Calculated formation energy, density and minimum direct gap for crystals of four elements

The table lists 17 crystals of four elements with their formation energy, density and minimum direct gap, calculated with r2SCAN in VASP.

\begin{tabular}{lrrrr}
\hline
crystal & structure & formation energy (eV/atom) & density (g/cm³) & minimum direct gap (eV) \\
\hline
ZnCdHgSe3 & P3m1 & -0.5817 & 6.302 & 0.4 \\
Sc2AlGaSe6 & Cm & -1.2859 & 4.652 & 0.8 \\
Zn2GePb2O8 & C2/m & -1.2647 & 7.269 & 0.9 \\
MgAg2SiTe4 & I-4 & -0.3444 & 5.176 & 1.3 \\
LaZnPO & R-3m & -2.1187 & 5.653 & 1.5 \\
ZnAg2SiS4 & I-42m & -0.5873 & 4.381 & 1.8 \\
Mg4PbTe4Se & R3m & -0.9508 & 4.321 & 1.9 \\
Ti2SnPb3O9 & P4mm & -2.2447 & 8.337 & 2.5 \\
NaLaTi2O6 & I-42m & -3.3654 & 5.094 & 2.5 \\
TiSn2Pb3O9 & Pm & -1.9257 & 8.652 & 2.6 \\
Sc2TaNbO8 & Immm & -3.4054 & 5.702 & 2.7 \\
Mg2SiSnO6 & Cm & -2.5561 & 4.178 & 3.0 \\
Cs2LiLaI6 & Fm-3m & -1.8636 & 4.260 & 3.5 \\
LaMgScO4 & Aem2 & -3.4136 & 5.121 & 4.0 \\
Sr2ZrHfO6 & I4/m & -3.6905 & 6.527 & 4.5 \\
KYBr2Cl2 & R3m & -2.2978 & 3.253 & 4.6 \\
Li6PBrO5 & F-43m & -2.3914 & 2.742 & 6.3 \\
\hline
\end{tabular}

Comparing any two crystals, the one with the larger minimum direct gap usually has the lower formation energy. The tendency does not hold for Cs2LiLaI6 and NaLaTi2O6. Although Cs2LiLaI6 has the larger minimum direct gap, 3.5 eV compared with 2.5 eV, its formation energy of -1.8636 eV/atom is higher than the -3.3654 eV/atom of NaLaTi2O6.

KYBr2Cl2 and Sc2TaNbO8 also do not follow the rule. Judged by minimum direct gap, KYBr2Cl2 ranks above Sc2TaNbO8 (4.6 eV against 2.7 eV), whereas its formation energy is higher than that of Sc2TaNbO8, at -2.2978 eV/atom compared with -3.4054 eV/atom. Li6PBrO5 has the largest minimum direct gap in the table, 6.3 eV, and ZnCdHgSe3 the smallest, 0.4 eV. Of the crystals listed, 3 contain selenium. Their mean minimum direct gap is 1.0 eV, compared with 3.0 eV for the others. Not all of these crystals have been made, and calculations like these cannot show whether they can be.